The table contains 9 point defects in crystals that contain oxygen. For each crystal it shows the maximum shift of a host atom and gap between filled and empty levels, calculated with PBEsol in VASP 6.6.1.

```
crystal,crystal structure,defect,max. shift of a host atom (Å),gap between filled and empty levels (eV)
Li2TaNbO6,R3,"Li vacancy (site 2 of 2), cell of 39 atoms",0.144,0.000
Y2O3,P-3m1,"Y interstitial, cell of 31 atoms",0.286,0.000
YInO3,R32,"In vacancy, cell of 29 atoms",0.435,0.000
Ba2TaAlO6,Fm-3m,"Ta vacancy, cell of 39 atoms",0.174,0.000
LuScTa2O8,C2,"Ta vacancy (site 1 of 2), cell of 23 atoms",0.378,0.000
Ba2SrHf3O9,Cmmm,"O vacancy (site 3 of 4), cell of 29 atoms",0.255,0.290
Ta2O5,C2/m,"O vacancy (site 1 of 3), cell of 27 atoms",0.259,0.738
Na2Zn2O3,P2_1/c,"O vacancy (6-fold site), cell of 27 atoms",0.519,1.569
AlGaIn2O6,Cm,"Ga-on-In antisite (site 1 of 2), cell of 30 atoms",0.166,1.927
```

The O vacancy in Na2Zn2O3 has the largest maximum shift of a host atom, 0.519 Å. The Li vacancy in Li2TaNbO6 has the smallest, 0.144 Å. In this table, the gap between filled and empty levels and the maximum shift of a host atom show no clear relation.